**Surface energy, work function and density of states near the Fermi level of films with (110) faces**

Below are surface energy, work function and density of states near the Fermi level of 12 films with (110) faces. All values were calculated with PBE using CP2K.

```
crystal	crystal structure	film	surface energy (J/m²)	work function (eV)	DOS within 0.2 eV of the Fermi level (states/eV per atom)
AlGaCoRu(110)	P4mm	4.2 Å	1.980	4.781	1.548
WMoN(110)	P2/m	9.9 Å	2.330	4.123	0.591
TiRh2W(110)	P4/mmm	7.9 Å	2.530	4.205	1.041
TiN(110)	rock salt	6.0 Å	2.716	3.290	0.520
CuPt(110)	P4/mmm	5.9 Å	1.798	5.256	1.003
LaPtGe(110)	I4_1md	7.6 Å	0.997	3.486	0.741
CoNiSi2(110)	Pmm2	6.6 Å	1.306	4.830	0.605
NiSi2(110)	fluorite	7.7 Å	1.114	4.596	0.274
TiVSi2Ge2(110)	F222	4.2 Å	1.283	4.704	0.608
HfRu(110)	CsCl type	11.5 Å	2.345	4.421	0.603
AlCo(110)	CsCl type	14.1 Å	2.147	5.025	0.515
Sc2Ta2GaAs(110)	F222	9.1 Å	1.665	3.732	0.609
```

The density of states near the Fermi level ranges from 0.274 states/eV per atom for NiSi2(110) to 1.548 states/eV per atom for AlGaCoRu(110). In this set, work function shows no clear dependence on density of states near the Fermi level. For the remaining entries the mean density of states near the Fermi level is 0.797 states/eV per atom, against 0.496 states/eV per atom for the 3 that contain silicon.